## Mean nearest-neighbour distance and formation energy of crystals of space group I-42d: calculated values

The following table presents the mean nearest-neighbour distance and formation energy of 16 crystals of space group I-42d, as calculated with HSE06 using the unnamed plane-wave code.

| crystal | mean nearest-neighbour distance (Å) | formation energy (eV/atom) |
|---|---|---|
| CaSiAs2 | 2.494 | −0.656 |
| MgZnTe2 | 2.702 | −0.820 |
| LiBS2 | 2.051 | −0.893 |
| GeSnP2 | 2.456 | 0.199 |
| GaAgTe2 | 2.681 | −0.402 |
| AgAsN2 | 1.936 | 0.566 |
| HgZnTe2 | 2.709 | −0.446 |
| NaGaTe2 | 2.748 | −0.713 |
| LiAlSe2 | 2.436 | −1.240 |
| CuInS2 | 2.378 | −0.643 |
| In2GeTe | 2.702 | −0.221 |
| MgGeAs2 | 2.483 | −0.351 |
| LiAlTe2 | 2.659 | −0.861 |
| Ga2GeS | 2.430 | −0.362 |
| BeGeN2 | 1.790 | −0.680 |
| InCuTe2 | 2.662 | −0.429 |

The mean nearest-neighbour distance ranges from 1.790 Å for BeGeN2 to 2.748 Å for NaGaTe2. In the present set, the formation energy offers no clear indication of the mean nearest-neighbour distance.